Each row holds one of 9 crystals of four elements, with its degree of spin polarisation near the Fermi level, density of states near the Fermi level and formation energy as calculated by PBE in Quantum ESPRESSO 7.5.

```
crystal              degree of spin polarisation (%)  DOS within 0.2 eV of the Fermi level (states/eV per atom)  formation energy (eV/atom)
Cs2TlNiF6 (Fm-3m)                                100                                                      0.307                      -2.190
Ba2InReO6 (Fm-3m)                                100                                                      0.415                      -2.095
SrRuNO2 (P4/mmm)                                  19                                                      0.579                      -1.180
NaLiNi2O4 (P2/m)                                  92                                                      0.440                      -1.173
TaV2MoS6 (R3)                                     58                                                      0.591                      -0.856
AlCoNiCu (F-43m)                                  64                                                      1.291                      -0.156
Fe2Ni3Pd2Pt (Pmm2)                                57                                                      0.801                      -0.100
Cr3Ga2Fe3C2 (P-4m2)                               28                                                      0.810                      -0.051
La3V3Tl2C2 (P-4m2)                                35                                                      0.753                       0.123
```

Crystals with a higher density of states near the Fermi level mostly have a higher formation energy as well. The tendency does not hold for AlCoNiCu and La3V3Tl2C2. Although AlCoNiCu has a higher density of states near the Fermi level (1.291 states/eV per atom, against 0.753 states/eV per atom for La3V3Tl2C2), its formation energy of -0.156 eV/atom is lower than the 0.123 eV/atom of La3V3Tl2C2. Averaged over the 3 crystals that contain oxygen, the formation energy comes to -1.483 eV/atom. The other crystals give a mean of -0.538 eV/atom.